### Mean nearest-neighbour distance, density and formation energy of crystals of space group Pm

Below are 11 crystals of space group Pm. The mean nearest-neighbour distance, density and formation energy in the table come from PBE calculations run in VASP.

| crystal | mean nearest-neighbour distance (Å) | density (g/cm³) | formation energy (eV/atom) |
|---|---|---|---|
| Ga4TeSeS2 | 2.41 | 4.2 | -0.460 |
| AlGaTl4Sb6 | 2.80 | 6.3 | 0.056 |
| Al4GaInB2P8 | 2.21 | 3.1 | -0.332 |
| NiAg2Sn | 2.67 | 9.3 | 0.027 |
| Ni3RuSi3Ge | 2.34 | 7.0 | -0.478 |
| Y4Ga3BN8 | 1.92 | 4.8 | -0.793 |
| LaZr3Si4 | 2.64 | 5.5 | -0.769 |
| TiTaNb3Ru5 | 2.65 | 10.7 | -0.376 |
| Cu3Ag2PdSn2 | 2.77 | 9.4 | -0.054 |
| Pd3RuSi2Ge2 | 2.47 | 8.4 | -0.481 |
| TiPd3Si3Ge | 2.51 | 7.0 | -0.449 |

There is a tendency for the mean nearest-neighbour distance to be larger where the formation energy is higher. Al4GaInB2P8 and LaZr3Si4 go against this: the formation energy of Al4GaInB2P8 is higher (-0.332 eV/atom against -0.769 eV/atom), yet its mean nearest-neighbour distance is smaller (2.21 Å against 2.64 Å). Y4Ga3BN8 sits at the low end with a formation energy of -0.793 eV/atom, and AlGaTl4Sb6 at the high end with 0.056 eV/atom. Split the table into the 4 crystals that contain silicon and the others: the mean formation energy is -0.544 eV/atom for the first group and -0.276 eV/atom for the second. Expect slightly low densities here, since PBE usually gives volumes slightly larger than measured. Whether every one of these crystals can actually be made is not something these calculations tell you. Some are known only on paper.